Calculations with GFN1-xTB, performed in tblite, provide the minimum optical phonon frequency, Poisson's ratio and density of 10 crystals that contain arsenic, which are shown in the table.

\begin{tabular}{lrrrr}
\hline
crystal & structure & min. optical phonon at Γ (cm⁻¹) & Poisson's ratio & density (g/cm³) \\
\hline
B4AsP3 & I-42m & 228.08 & 0.17 & 3.578 \\
B6AsN5 & Cm & 200.18 & 0.19 & 4.059 \\
Al3BAs2P2 & Pmm2 & 54.06 & 0.30 & 3.302 \\
Al7As2P3N2 & Imm2 & 47.18 & 0.31 & 2.952 \\
GaAs & wurtzite & 47.17 & 0.27 & 4.990 \\
Al3BAs2P2 & Pm & 45.27 & 0.30 & 3.325 \\
Al4As3P & R3m & 39.85 & 0.31 & 3.501 \\
AlGa4SbAs4 & I-4m2 & 30.93 & 0.30 & 4.925 \\
Ga6As5N & P3m1 & 30.53 & 0.31 & 5.057 \\
Ga2InAs3 & P3m1 & 26.37 & 0.32 & 5.401 \\
\hline
\end{tabular}

The highest minimum optical phonon frequency in the table belongs to B4AsP3 (228.08 cm⁻¹), while Ga2InAs3 has the lowest (26.37 cm⁻¹). As a rule, though not without exceptions, the crystals whose minimum optical phonon frequency is higher are those whose Poisson's ratio is lower. A case that does not fit is that of Al7As2P3N2 and AlGa4SbAs4. The minimum optical phonon frequency is 47.18 cm⁻¹ for Al7As2P3N2 and 30.93 cm⁻¹ for AlGa4SbAs4, and the Poisson's ratio is 0.31 and 0.30, so the crystal with the higher minimum optical phonon frequency here has the higher Poisson's ratio.